# Computed substitution energy and change in volume per atom of point defects in crystals that contain titanium

This record gives calculated substitution energy and change in volume per atom for 10 point defects in crystals that contain titanium. The calculations were run in the unnamed plane-wave code with HSE06.

| crystal | crystal structure | defect | substitution energy (eV) | change in volume (%) |
|---|---|---|---|---|
| Ti2In5 | P4/mbm | Zr-doped, cell of 28 atoms | −0.4 | 1.35 |
| Ti | hcp | Ni-doped, cell of 36 atoms | 0.4 | −1.30 |
| Ti2PdPt9 | P4/mmm | Cu-doped, cell of 24 atoms | 0.4 | −0.67 |
| TiZnO3 | R-3 | Cd-doped, cell of 40 atoms | 1.0 | 1.82 |
| Zr3Ti3SiGe2 | P-62m | Bi-doped, cell of 54 atoms | 1.1 | 1.18 |
| BaTiS4 | C2/c | Nb-doped, cell of 48 atoms | 1.4 | 0.43 |
| TiRu | CsCl type | Co-doped, cell of 32 atoms | 2.0 | −0.69 |
| TiSi2 | Fddd | Mg-doped, cell of 36 atoms | 3.3 | 1.12 |
| TiPt3 | Cu3Au type | W-doped, cell of 32 atoms | 4.0 | 0.24 |
| Sr3Ti2O7 | I4/mmm | P-doped, cell of 48 atoms | 7.9 | 3.65 |

Across these crystals, the change in volume per atom gave no useful indication of the substitution energy. The energies listed were for neutral defects, referenced to the pure elements as the source and sink of atoms.